Listed here are 9 crystals of space group P2/m with their shear modulus, transverse speed of sound and longitudinal speed of sound. These are calculated values, obtained with PET-OMAD-S in UPET, not measurements.

```
crystal   shear modulus (GPa)  transverse speed of sound (km/s)  longitudinal speed of sound (km/s)
YScN2                  136.47                              5.09                               8.252
YAlGa2N4                99.13                              4.01                               7.196
Hf5Nb3N8               145.69                              3.48                               6.186
YAl2InN4               121.73                              4.49                               7.685
TaW6Mo                 106.47                              2.43                               4.805
Si3Ge                   47.80                              3.89                               6.798
ScTaMo2                 53.99                              2.29                               4.787
BaLaSi4                 22.22                              2.15                               4.498
BaSrBrN                 21.40                              2.06                               3.738
```

The shear modulus ranges from 21.40 GPa for BaSrBrN to 145.69 GPa for Hf5Nb3N8. The transverse speed of sound and the shear modulus tend to go together here. Where the transverse speed of sound is higher, the shear modulus is mostly higher as well. One exception is YAlGa2N4. Its transverse speed of sound is higher than that of Hf5Nb3N8 (4.01 km/s against 3.48 km/s), yet its shear modulus is lower (99.13 GPa against 145.69 GPa).